**Crystals that contain zirconium: bulk modulus and electronic permittivity**

The table lists 6 crystals that contain zirconium. For each one it gives the bulk modulus and electronic permittivity. All values were calculated with PBEsol in VASP.

```
crystal     structure  bulk modulus (GPa)  electronic relative permittivity
ZrTiCd2O6          R3              146.76                              5.69
ZrTiO4       I4_1/amd              200.45                              5.23
ZrO2         P4_2/mnm              210.63                              5.15
ZrHfO4           Cmmm              219.67                              4.93
ZrHfGeSnO8         Pm              213.67                              4.77
ZrSi2GeO8        P2/m              253.99                              4.36
```

The electronic permittivity spans from 4.36 for ZrSi2GeO8 to 5.69 for ZrTiCd2O6. As a rule, a higher bulk modulus comes with a lower electronic permittivity. There may be exceptions. The trend is not strict. For ZrHfO4 the bulk modulus is 219.67 GPa, for ZrHfGeSnO8 it is 213.67 GPa. So ZrHfO4 has the higher bulk modulus. But the electronic permittivity of ZrHfO4 (4.93) is higher than that of ZrHfGeSnO8 (4.77). Some of these crystals are known only on paper. These calculations do not tell us which ones can be made.